## Computed band gaps of crystals that contain tin

The band gaps given here for 7 crystals that contain tin were obtained by calculation, using G0W0@PBE as implemented in VASP. Before these calculations, all structures were relaxed with a different method, PBE+D3(BJ). The mean atomic mass in the table is not a result of the calculations. It follows directly from the chemical formula.

\begin{tabular}{lrrr}
\hline
crystal & structure & band gap (eV) & mean atomic mass (u) \\
\hline
GeSnSe2S2 & P3m1 & 0.662 & 68.90 \\
CdSnO2 & P4mm & 0.940 & 65.78 \\
PtSn2S6 & P-3m1 & 1.177 & 69.43 \\
PtSnS4 & C2/m & 1.383 & 73.67 \\
MgSn3O4 & Amm2 & 1.624 & 55.55 \\
ZnSnO2 & I4mm & 2.063 & 54.02 \\
SnO2 & CdI2 type & 3.154 & 50.24 \\
\hline
\end{tabular}

The largest band gap in the table belongs to SnO2, at 3.154 eV. The smallest belongs to GeSnSe2S2, at 0.662 eV. Looking at the band gap and the mean atomic mass side by side, one tends to fall as the other rises. PtSnS4 and GeSnSe2S2 go against this tendency. The band gap of PtSnS4 (1.383 eV) is larger than that of GeSnSe2S2 (0.662 eV), yet its mean atomic mass (73.67 u) is higher than the mean atomic mass of GeSnSe2S2 (68.90 u). For the 3 crystals in the table that contain sulfur, the band gap averages 1.074 eV, while the remaining crystals average 1.945 eV.